8 crystals of space group Imma with their electron–phonon coupling constant, lattice parameter c and Drude plasma energy, calculated with PBEsol in the unnamed code.

| crystal | electron–phonon coupling λ | c (Å) | Drude plasma energy (eV) |
|---|---|---|---|
| VMoN | 0.419 | 7.813 | 3.6 |
| BaIn2 | 0.193 | 8.476 | 2.5 |
| AlCuW | 0.258 | 6.739 | 3.2 |
| LaIn2 | 0.447 | 9.061 | 2.7 |
| TaAlCu | 0.251 | 6.898 | 3.6 |
| TiMoN | 0.609 | 8.030 | 4.0 |
| AlCuMo | 0.366 | 6.754 | 3.3 |
| WMoN | 0.840 | 8.147 | 4.9 |

- Of all entries, WMoN has the highest Drude plasma energy and BaIn2 the lowest Drude plasma energy, with 4.9 eV and 2.5 eV.
- Mostly, a crystal with a higher Drude plasma energy also has a larger electron–phonon coupling constant.
- For TaAlCu the Drude plasma energy is higher than for LaIn2 (3.6 eV, 2.7 eV), but the electron–phonon coupling constant is smaller (0.251, 0.447).